Calculated density and mean nearest-neighbour distance for crystals that contain carbon

We calculated the density and mean nearest-neighbour distance of 13 crystals that contain carbon with LAK, using VASP. The results are summarized in the table. The mean atomic mass comes from the formula of each crystal rather than from the calculations.

| crystal | density (g/cm³) | mean nearest-neighbour distance (Å) | mean atomic mass (u) |
|---|---|---|---|
| TaNb3C4 (Pm-3m) | 9.21 | 2.25 | 63.46 |
| Ti2CN (P4/mmm) | 5.02 | 2.16 | 30.44 |
| TiMoC2 (R-3m) | 6.69 | 2.18 | 41.96 |
| Si5C3 (P3m1) | 3.20 | 1.88 | 22.06 |
| TiVCN (P4/mmm) | 5.45 | 2.11 | 31.21 |
| TaNbCN (Cm) | 11.05 | 2.22 | 74.97 |
| Zr4C3N (R-3m) | 6.55 | 2.33 | 51.87 |
| Zr2HfCN2 (P3m1) | 8.88 | 2.30 | 66.83 |
| AlW3C2 (P6_3/mmc) | 13.25 | 2.25 | 100.42 |
| SiC (P6_3mc) | 3.20 | 1.89 | 20.05 |
| GeC (P3m1) | 5.67 | 2.00 | 42.32 |
| Ti4WC5 (R-3m) | 6.97 | 2.17 | 43.54 |
| B4C (R-3m) | 2.46 | 1.62 | 11.05 |

The largest mean nearest-neighbour distance in the table belongs to Zr4C3N, at 2.33 Å, and the smallest to B4C, at 1.62 Å. On the whole, the mean nearest-neighbour distance and the mean atomic mass rise together: a larger mean nearest-neighbour distance mostly goes with a higher mean atomic mass. One exception is Zr4C3N. Its mean nearest-neighbour distance of 2.33 Å is larger than the 2.22 Å of TaNbCN, but its mean atomic mass, 51.87 u, is lower than that of TaNbCN, 74.97 u.